# Minimum direct gaps in a set of crystals of three elements

To get a feel for how such data can be read, we start from a table of 16 crystals of three elements. Their minimum direct gaps were calculated with LAK in VASP. The structures used here were not relaxed with the same method but had been relaxed beforehand with PBEsol. The mean atomic mass in the table is not a result of the calculations. It follows directly from the chemical formula.

| crystal | structure | minimum direct gap (eV) | mean atomic mass (u) |
|---|---|---|---|
| Li7BiO6 | R3 | 2.923 | 25.3 |
| Sr4Sb2O | I4/mmm | 1.463 | 87.1 |
| RbCuO | I4/mmm | 1.710 | 55.0 |
| MgCdS2 | P3m1 | 2.913 | 50.2 |
| Mg4TeO7 | F-43m | 1.601 | 28.1 |
| Cs3Bi2Cl9 | P321 | 3.722 | 81.1 |
| Li2ZrN2 | P-3m1 | 2.997 | 26.6 |
| ZnCd2Te3 | Cmc2_1 | 1.621 | 112.2 |
| ZrSi2N4 | P2_1/m | 2.467 | 29.1 |
| GaInO3 | C2/m | 2.383 | 46.5 |
| TiSi3O8 | Cmmm | 2.456 | 21.7 |
| LuBrO | P4/nmm | 5.108 | 90.3 |
| LiAgH2 | R-3m | 1.025 | 29.2 |
| Mg3HgF8 | C2/m | 4.126 | 35.5 |
| V2ZnO6 | C2 | 2.998 | 29.3 |
| Zr3Si3N8 | R3 | 3.091 | 33.6 |

Reading down the column, we find that the minimum direct gap is largest for LuBrO, at 5.108 eV, and smallest for LiAgH2, at 1.025 eV. The mean atomic mass and the minimum direct gap do not seem to follow each other in any clear way for the crystals listed. The mean atomic mass of LiAgH2 (29.2 u) is almost equal to that of V2ZnO6 (29.3 u), and yet their values of minimum direct gap are clearly apart: 1.025 eV for LiAgH2 and 2.998 eV for V2ZnO6.